Gap between filled and empty levels and change in volume per atom of tellurium-doped crystals

In this example we look at 9 tellurium-doped crystals. For each of them the table gives the gap between filled and empty levels and change in volume per atom, all calculated with PBE+D3(BJ) using the unnamed plane-wave code.

```
crystal      crystal structure                      defect  gap between filled and empty levels (eV)  change in volume (%)
WMoSe2S2                    Cm  Te-doped, cell of 36 atoms                                      0.79                   2.5
AgBiP2Se6                  R-3  Te-doped, cell of 40 atoms                                      1.04                   0.8
NaLiNb2Br12                 Pc  Te-doped, cell of 32 atoms                                      0.00                   1.3
Ga3InSe4                  P3m1  Te-doped, cell of 32 atoms                                      0.51                   1.4
ZrS2                 CdI2 type  Te-doped, cell of 27 atoms                                      0.47                   2.6
HfSn2SeS5                 P3m1  Te-doped, cell of 36 atoms                                      0.10                   1.2
WSeS                      C2/m  Te-doped, cell of 24 atoms                                      0.85                   1.7
SnSeS                     P2/m  Te-doped, cell of 24 atoms                                      0.50                   1.7
ZrHfBr8                     P2  Te-doped, cell of 40 atoms                                      0.33                   0.6
```

Of all the crystals listed, Te-doped AgBiP2Se6 has the largest gap between filled and empty levels (1.04 eV) and Te-doped NaLiNb2Br12 the smallest (0.00 eV). Knowing the change in volume per atom of a crystal in this table does not tell us much about its gap between filled and empty levels, since the two show no clear relation here. It can also help to split the table into groups. The 6 crystals that contain selenium have a mean gap between filled and empty levels of 0.63 eV, while the rest have a mean of 0.27 eV.